### Computed volume per atom, band gap and density of crystals of space group P2_1/c

For 16 crystals of space group P2_1/c, we calculated the volume per atom, band gap and density with LDA in SIESTA, and the results are collected below. The column for mean atomic mass is derived from the formula alone and is not a calculated result.

| crystal | mean atomic mass (u) | volume per atom (Å³) | band gap (eV) | density (g/cm³) |
|---|---|---|---|---|
| TaMoO4 | 56.82 | 10.25 | 0.00 | 9.201 |
| IrBi2 | 203.39 | 24.27 | 0.00 | 13.916 |
| LiScTe4 | 93.72 | 26.99 | 0.00 | 5.766 |
| IrRuSe4 | 101.53 | 17.70 | 0.00 | 9.523 |
| HfNbO4 | 55.90 | 11.80 | 0.00 | 7.866 |
| MnRhS4 | 47.68 | 13.66 | 0.00 | 5.796 |
| PdPtTe4 | 135.32 | 23.84 | 0.00 | 9.424 |
| CuIrAs2I2 | 109.90 | 20.75 | 0.00 | 8.796 |
| ZrSe2 | 83.06 | 22.38 | 0.24 | 6.162 |
| IrP2 | 84.72 | 14.90 | 0.77 | 9.440 |
| SnSiO4 | 35.13 | 9.70 | 1.93 | 6.015 |
| YNbO4 | 40.97 | 12.70 | 2.09 | 5.357 |
| TiO2 | 26.62 | 9.30 | 2.11 | 4.753 |
| ZrTiO4 | 33.85 | 11.23 | 2.14 | 5.006 |
| ZrO2 | 41.07 | 11.39 | 3.53 | 5.990 |
| HfO2 | 70.16 | 11.01 | 3.91 | 10.581 |

LiScTe4 has the largest volume per atom in the table, at 26.99 Å³, while TiO2 has the smallest volume per atom, at 9.30 Å³. A larger volume per atom tends to go with a higher mean atomic mass, although not in every case. This does not hold for YNbO4 and TaMoO4. The volume per atom of YNbO4 is larger (12.70 Å³ against 10.25 Å³), but its mean atomic mass of 40.97 u is lower than the 56.82 u of TaMoO4. Replacing one element by the one below it in its group gives the series TiO2 9.30 Å³, ZrO2 11.39 Å³, HfO2 11.01 Å³, and the volume per atom follows no consistent direction.

Volumes calculated with LDA tend to be a little smaller than measured ones, which makes the densities slightly too high.